# Calculated density and mean nearest-neighbour distance of crystals that contain phosphorus

The table below lists the calculated density and mean nearest-neighbour distance of 9 crystals that contain phosphorus, obtained with PBE in VASP. The mean atomic mass is not a calculated result: it follows directly from the formula.

```
crystal        structure  density (g/cm³)  mean nearest-neighbour distance (Å)  mean atomic mass (u)
GaIn5Sb3AsP2          Pm              5.2                               2.6489                 95.50
In4SbAsP2          I-42m              5.0                               2.6442                 89.74
Zn3Sn2PbAs5P  I2_12_12_1              5.5                               2.5065                 87.20
In2AsP            Pmn2_1              5.0                               2.6051                 83.88
Ca3Ag3BiP2           P-6              5.9                               2.8381                 79.42
Al2In3As4P            Cm              4.6                               2.5019                 72.91
AlInAsP       I2_12_12_1              4.1                               2.4674                 61.92
Ga3InAsP3           Amm2              4.5                               2.4371                 61.48
Sc3P2               P4/m              3.4                               2.6210                 39.36
```

As a rule, though not without exceptions, a higher mean atomic mass goes together with a higher density in this table. Against the tendency, In4SbAsP2 combines a higher mean atomic mass than Ca3Ag3BiP2 (89.74 u against 79.42 u) with a density that is lower (5.0 g/cm³ against 5.9 g/cm³). Comparing In4SbAsP2 with Ca3Ag3BiP2, we see that In4SbAsP2 has the heavier atoms and yet the lower density. This follows from the room they take up, 29.6 Å³ per atom against 22.4 Å³, because density is mean atomic mass over volume per atom. The density ranges from 3.4 g/cm³ for Sc3P2 up to 5.9 g/cm³ for Ca3Ag3BiP2.